The band gap and electron affinity shown below were not measured but calculated, with PBEsol in GPAW 26.7.0, for 9 films with (11-20) faces that contain nitrogen.

```
crystal,crystal structure,film,band gap (eV),electron affinity (eV)
BN(11-20),wurtzite,12.7 Å,3.970,2.7
AlBN2(11-20),–,"8 Å, Al at the surface",2.408,2.7
GaAlN2(11-20),R3m,9.4 Å,2.109,3.7
ScAl2B3N6(11-20),–,"9 Å, Sc at the surface",2.106,1.3
MgSnN2(11-20),P3m1,3.4 Å,1.274,4.3
ScAlN2(11-20),R-3m,9.1 Å,0.836,2.9
GaInN2(11-20),P3m1,5.0 Å,0.620,4.7
Cd3Ge5Pb2N10(11-20),–,"8 Å, Pb at the surface",0.519,4.2
InN(11-20),wurtzite,5.3 Å,0.419,4.9
```

Reading down the column, we find that the band gap is largest for BN(11-20), at 3.970 eV, and smallest for InN(11-20), at 0.419 eV. The electron affinity and the band gap generally move in opposite directions here: where the electron affinity is larger, the band gap is usually smaller. We should not expect the rule to hold for every pair. For BN(11-20) and ScAl2B3N6(11-20), the electron affinity values are 2.7 eV and 1.3 eV, so BN(11-20) has the larger one, but the band gap values are 3.970 eV and 2.106 eV, and the band gap of BN(11-20) is larger. If we separate the crystals that contain boron from the others, we find a mean band gap of 2.828 eV for these 3 and 0.963 eV for the remaining ones.